Calculated formation energy and density of crystals that contain selenium

For 16 crystals that contain selenium, the table gives formation energy and density. The values come from PET-OMAD-S+D3(BJ) calculations that I run in UPET 0.3.1.

```
crystal,structure,formation energy (eV/atom),density (g/cm³)
NaNbSeS,P-6m2,-1.252,5.28
NaNbSe2,P6_3/mmc,-1.060,5.99
W2SeS3,Pmm2,-0.911,8.76
WMoSe2S2,Pm,-0.844,7.89
W5Se4S6,Cm,-0.838,9.03
Zn3SeS2,Imm2,-0.779,4.79
W2Se3S,P-6m2,-0.682,9.67
Al4TeSeS2,P3m1,-0.602,3.42
WSe2,P6_3/mmc,-0.573,10.05
Zn4TeSe2S,Pmm2,-0.571,5.43
GaCuSe2,I-42d,-0.392,5.82
WTeSe,P6_3mc,-0.288,10.42
Bi2Sb2Te2Se3S,Cm,-0.250,7.34
Sb2TeSeS,R3m,-0.200,6.30
NaAsTeSe,P3m1,-0.097,4.00
NaPTeSe,P3m1,-0.005,3.68
```

Of all the crystals here, NaPTeSe comes out with the highest formation energy (-0.005 eV/atom), while NaNbSeS has the lowest (-1.252 eV/atom). Between the formation energy and the density, this table shows no clear relation. WSe2 has a density of 10.05 g/cm³ and Zn4TeSe2S one of 5.43 g/cm³, although their formation energy is almost the same (-0.573 eV/atom and -0.571 eV/atom).